For 12 crystals that contain niobium, the density and volume per atom were calculated with PET-OMAD-S in UPET. The results follow. The column of mean atomic mass derives from composition alone.

| crystal | structure | mean atomic mass (u) | density (g/cm³) | volume per atom (Å³) |
|---|---|---|---|---|
| NbSi | rock salt | 60 | 6.1 | 16.572 |
| ZrTi3Nb2N6 | P3m1 | 42 | 6.9 | 10.111 |
| Nb6AlBi | Pm-3 | 99 | 9.2 | 17.944 |
| Ta2Nb3MoC6 | P3m1 | 67 | 10.3 | 10.858 |
| Nb2SbC | P6_3/mmc | 80 | 8.5 | 15.571 |
| Nb5Si3 | P6_3/mcm | 69 | 7.1 | 15.991 |
| NbVCN | P4/mmm | 42 | 7.2 | 9.761 |
| Sr2TiNbO6 | P4/mmm | 41 | 5.5 | 12.418 |
| Nb4N5 | I4/m | 49 | 7.4 | 11.051 |
| Ti2TaNbSi2Ge2 | Pmm2 | 71 | 7.7 | 15.444 |
| NbVC | P3m1 | 52 | 7.1 | 12.218 |
| Nb3ZnNi | I4mm | 81 | 8.7 | 15.405 |

Nb6AlBi shows the largest volume per atom of the set, 17.944 Å³, and NbVCN the smallest, 9.761 Å³. A higher mean atomic mass generally goes with a larger volume per atom.

An exception is Nb3ZnNi. With a higher mean atomic mass than NbSi (81 u and 60 u), it has the smaller volume per atom (15.405 Å³ and 16.572 Å³). Ta2Nb3MoC6 and Sr2TiNbO6 form a further exception. Although Ta2Nb3MoC6 has a higher mean atomic mass (67 u, compared with 41 u for Sr2TiNbO6), its volume per atom is smaller: 10.858 Å³, compared with 12.418 Å³. Averaged over the 3 crystals that contain nitrogen, the volume per atom is 10.308 Å³. The remaining crystals average 14.713 Å³.

Calculations of this kind do not show whether all of these crystals can be made. Some exist only on paper.